### Table of formation energy and bulk modulus for crystals that contain vanadium

For 17 crystals that contain vanadium we computed the formation energy and bulk modulus with PET-OMat-S in UPET, and the results are collected in the table.

```
crystal	formation energy (eV/atom)	bulk modulus (GPa)
Sc2NbVAl4Sb4 (C222)	-0.21	83
V3Mn3Pb2 (P-6m2)	0.26	94
V3Al3Bi2Sb (C2)	0.16	100
V4HCl (P-1)	0.03	112
Ti3VAl6Ni2 (P2/m)	-0.43	128
VCo2MoAs4 (P-6m2)	-0.28	143
VCo6Ge6 (P6/mmm)	-0.20	170
VPd3Pt2Si3 (Pm)	-0.58	173
VFeSi (half-Heusler)	-0.33	176
Ta4V6SiPb (P-3m1)	-0.08	178
V2FeRu (P4/mmm)	-0.19	216
Hf2TiVN4 (P4mm)	-1.59	246
Ti2VN3 (I4/mmm)	-1.53	260
Ti2VCN2 (P3m1)	-1.30	266
Ta3Nb2VN6 (P31m)	-1.13	297
Ta2VN3 (Pmn2_1)	-1.19	336
VWN2 (P6_3/mmc)	-0.76	362
```

V3Mn3Pb2 has the highest formation energy in the table, at 0.26 eV/atom, and Hf2TiVN4 has the lowest formation energy, at -1.59 eV/atom. If you compare two crystals from the table, the one with the higher formation energy usually has the lower bulk modulus. An example that breaks the trend is Ta4V6SiPb, which has a higher formation energy than Ti3VAl6Ni2 (-0.08 eV/atom and -0.43 eV/atom) but a bulk modulus that is higher (178 GPa and 128 GPa). Likewise, VWN2 has a higher formation energy than Hf2TiVN4 (-0.76 eV/atom and -1.59 eV/atom), whereas its bulk modulus, 362 GPa, is higher than the 246 GPa of Hf2TiVN4. For the 6 crystals that contain nitrogen, the formation energy averages -1.25 eV/atom, compared with -0.17 eV/atom for all the others.

Bear in mind that these calculations say nothing about whether every crystal here can be made, and some are known only on paper.